### Crystals of space group I4/m: band gap on the k-point mesh and maximum atomic spin moment

Calculations with PBE+U in VASP 6.6.1 gave the band gap on the k-point mesh and maximum atomic spin moment shown here for 10 crystals of space group I4/m. Zero stands for any gap under 0.1 eV.

```
crystal      gap on the k-point mesh (eV)  max. spin moment of an atom (μB)
Ca2MnOsO6                             0.0                              4.46
Sr2CoReO6                             0.3                              2.48
GdTl9Te4Se2                           0.5                              6.88
NaSrV2F11                             2.1                              1.04
SrV2TlF11                             1.9                              1.05
SrLiV2F11                             2.3                              1.03
SrEu9Si6                              0.0                              6.75
EuCu8Si4                              0.0                              6.73
SrCr2TlF11                            1.8                              2.93
SrV2CuF11                             0.0                              1.31
```

Among the 5 crystals that contain fluorine, the band gap on the k-point mesh averages 1.6 eV. The other crystals average 0.2 eV. The table shows a tendency for the band gap on the k-point mesh to be smaller in crystals whose maximum atomic spin moment is larger. Against the trend, GdTl9Te4Se2, although its maximum atomic spin moment (6.88 μB) is larger than that of SrV2CuF11 (1.31 μB), has a band gap on the k-point mesh of 0.5 eV, which is larger than the 0.0 eV of SrV2CuF11.